Crystals of two elements: band gaps

VASP 6.6.1 calculations at the DD-RSH-CAM level were carried out for 12 crystals of two elements, and the resulting band gaps are tabulated below. The geometries used here had been relaxed with r2SCAN+rVV10. The mean atomic mass is not a result of the calculations but follows directly from the formula.

<table>
<tr><th>crystal</th><th>structure</th><th>band gap (eV)</th><th>mean atomic mass (u)</th></tr>
<tr><td>WSe2</td><td>P6_3/mmc</td><td>1.5</td><td>114</td></tr>
<tr><td>CO2</td><td>rutile</td><td>12.2</td><td>15</td></tr>
<tr><td>CS2</td><td>rutile</td><td>5.2</td><td>25</td></tr>
<tr><td>Te2C</td><td>rutile</td><td>1.5</td><td>89</td></tr>
<tr><td>BN</td><td>P6_3/mmc</td><td>6.8</td><td>12</td></tr>
<tr><td>BN</td><td>R3m</td><td>6.4</td><td>12</td></tr>
<tr><td>SnSe</td><td>Pnma</td><td>1.0</td><td>99</td></tr>
<tr><td>BN</td><td>zinc blende</td><td>6.8</td><td>12</td></tr>
<tr><td>SrO</td><td>rock salt</td><td>6.4</td><td>52</td></tr>
<tr><td>GeS</td><td>Pnma</td><td>1.7</td><td>52</td></tr>
<tr><td>BN</td><td>P-6m2</td><td>6.9</td><td>12</td></tr>
<tr><td>Se2C</td><td>rutile</td><td>4.2</td><td>57</td></tr>
</table>

The band gap is mostly smaller where the mean atomic mass is higher. Against this trend, the band gap of CO2 (12.2 eV) is larger than that of BN (P6_3/mmc) (6.8 eV), even though the mean atomic mass of CO2 (15 u) is higher than that of BN (P6_3/mmc) (12 u). A mean band gap of 2.2 eV is found for the 3 crystals that contain selenium, compared with 6.0 eV for the remainder.